Calculated density of states near the Fermi level and maximum atomic spin moment for films with (10-10) faces that contain germanium

For 6 films with (10-10) faces that contain germanium, the table gives the density of states near the Fermi level and maximum atomic spin moment as calculated in the unnamed plane-wave code at the r2SCAN level. The crystal structures were relaxed with PBEsol before these calculations.

| crystal | crystal structure | film | DOS within 0.2 eV of the Fermi level (states/eV per atom) | max. spin moment of an atom (μB) |
|---|---|---|---|---|
| HfMnGe(10-10) | P-62m | 11.3 Å | 0.595 | 3.4 |
| MnPdGe(10-10) | – | 10 Å, Pd at the surface | 0.320 | 3.9 |
| Mn5Ni2Pd3Ge5(10-10) | – | 10 Å, Ni at the surface | 0.395 | 3.9 |
| Mn5Pd3Pt2Ge5(10-10) | – | 10 Å, Pt at the surface | 0.325 | 4.0 |
| HfFeGe(10-10) | P-62m | 11.2 Å | 0.572 | 2.7 |
| Hf2Mn5Pd3Ge5(10-10) | – | 10 Å, Hf at the surface | 0.510 | 3.7 |

Of all entries, Mn5Pd3Pt2Ge5(10-10) has the largest maximum atomic spin moment (4.0 μB) and HfFeGe(10-10) the smallest maximum atomic spin moment (2.7 μB). There is a tendency for the maximum atomic spin moment to be smaller when the density of states near the Fermi level is higher. The tendency does not hold for HfMnGe(10-10) and HfFeGe(10-10). Although HfMnGe(10-10) has a higher density of states near the Fermi level (0.595 states/eV per atom against 0.572 states/eV per atom), its maximum atomic spin moment of 3.4 μB is larger than the 2.7 μB of HfFeGe(10-10).